Comparison of maximum atomic spin moment and maximum gap near the Fermi level across point defects in crystals that contain oxygen

Calculations with r2SCAN+rVV10 in the unnamed code were carried out for 15 point defects in crystals that contain oxygen, and the resulting maximum atomic spin moment and maximum gap near the Fermi level are tabulated below. Prior to these calculations, each crystal structure was relaxed with r2SCAN.

| crystal | crystal structure | defect | max. spin moment of an atom (μB) | max. gap near the Fermi level (eV) |
|---|---|---|---|---|
| CaV2O5 | Pmmn | Fe-doped, cell of 32 atoms | 3.74 | 0.313 |
| CrPb2O5 | C2/m | Cr-on-Pb antisite (5-fold site), cell of 32 atoms | 2.36 | 0.827 |
| BaNi2As2O8 | R-3 | Al-doped, cell of 52 atoms | 1.62 | 2.529 |
| Li2CuWMoO8 | P1 | Li vacancy (site 2 of 2), cell of 25 atoms | 0.93 | 1.231 |
| CuPbAsO4 | P-1 | O interstitial, cell of 29 atoms | 0.60 | 1.188 |
| Na2NiO2 | Immm | Au-doped, cell of 35 atoms | 0.41 | 0.895 |
| LiCoO2 | R-3m | F interstitial, cell of 29 atoms | 0.40 | 0.998 |
| Mg2ZnHgO4 | Amm2 | Zn vacancy, cell of 31 atoms | 0.34 | 1.181 |
| ZnWO4 | P2/c | Cl-doped, cell of 24 atoms | 0.33 | 2.554 |
| Ge2SnO6 | C2/c | Bi-doped, cell of 36 atoms | 0.18 | 1.983 |
| Y2Si2O7 | P2_1/m | Sb-doped, cell of 44 atoms | 0.18 | 2.950 |
| BaAl2O4 | P6_322 | Cd-doped, cell of 42 atoms | 0.17 | 3.716 |
| LiSiBO4 | I-4 | Zn-doped, cell of 35 atoms | 0.14 | 6.055 |
| B3BiO6 | C2 | Sn-doped, cell of 40 atoms | 0.09 | 1.831 |
| ZrHf3O8 | P-42m | Y-doped, cell of 48 atoms | 0.04 | 4.845 |

As a rule, though not without exceptions, the maximum gap near the Fermi level is smaller for those crystals whose maximum atomic spin moment is larger. The trend does not hold for Al-doped BaNi2As2O8 and the Zn vacancy in Mg2ZnHgO4: although Al-doped BaNi2As2O8 has the larger maximum atomic spin moment of the two (1.62 μB against 0.34 μB), its maximum gap near the Fermi level of 2.529 eV is larger than the 1.181 eV of the Zn vacancy in Mg2ZnHgO4. The maximum gap near the Fermi level ranges from 0.313 eV for Fe-doped CaV2O5 to 6.055 eV for Zn-doped LiSiBO4.